# Density and effective electron mass in crystals of three elements, computed values

Below are 16 crystals of three elements. We calculated their density and effective electron mass with PBE, using VASP.

| crystal | structure | density (g/cm³) | electron mass (mₑ) |
|---|---|---|---|
| LiFeF4 | I4_1/amd | 3.3 | 4.985 |
| Na2NiO2 | I4/mmm | 2.3 | 2.574 |
| MgCu2O4 | I4_1/a | 5.1 | 2.471 |
| HfSi4C5 | R3m | 5.0 | 0.938 |
| SnPbCl4 | Pmn2_1 | 4.5 | 0.845 |
| BiNO4 | I4_1/amd | 6.3 | 0.791 |
| MnCdTe2 | P-4m2 | 5.2 | 0.662 |
| VGaC2 | R3m | 4.9 | 0.578 |
| Na2Si2O5 | Ccc2 | 2.4 | 0.506 |
| TiWO5 | Pmma | 6.1 | 0.467 |
| Li2PtH4 | I4/mmm | 5.3 | 0.371 |
| Al3InO6 | R-3 | 4.9 | 0.346 |
| AlBiO3 | I4/mcm | 8.6 | 0.229 |
| Cd4SeS3 | R3m | 4.8 | 0.095 |
| Cd2SeS | Cm | 5.0 | 0.086 |
| Al4GaSb5 | I-4 | 4.3 | 0.061 |

We find no clear link between density and effective electron mass in this data. Compare MgCu2O4 and Cd2SeS. The density is nearly equal (5.1 g/cm³ and 5.0 g/cm³). The effective electron mass, however, is 2.471 mₑ and 0.086 mₑ. LiFeF4 has the largest effective electron mass in the table, with 4.985 mₑ. Al4GaSb5 has the smallest effective electron mass, with 0.061 mₑ.